# Crystals of space group I4/mmm that contain oxygen compared by band gaps

We calculated the band gaps of 9 crystals of space group I4/mmm that contain oxygen with LAK in VASP 6.6.1, and the table summarizes the results. All structures used here were first relaxed with PBEsol. The mean atomic mass in the table is not a result of the calculations. It follows directly from the formula.

```
crystal   mean atomic mass (u)  band gap (eV)
Rb2NiO2                     52           2.08
ZrHf2O6                     60           4.25
BaPO3                       43           1.42
Na2NiO2                     27           1.24
Sn2Pb3O7                    81           2.93
K2NiO2                      34           1.94
Zr2NbO6                     41           0.00
MgAl2O4                     20           0.20
Cs2NiO2                     71           2.16
```

Crystals with a larger band gap mostly have a higher mean atomic mass as well, though this is a tendency and not a strict rule. The trend does not hold for Na2NiO2 and Zr2NbO6. The band gap is 1.24 eV for Na2NiO2 and 0.00 eV for Zr2NbO6, while the mean atomic mass is 27 u and 41 u respectively, so the mean atomic mass of Na2NiO2 is lower. Of all the crystals listed, ZrHf2O6 has the largest band gap, at 4.25 eV. The smallest value belongs to Zr2NbO6, at 0.00 eV.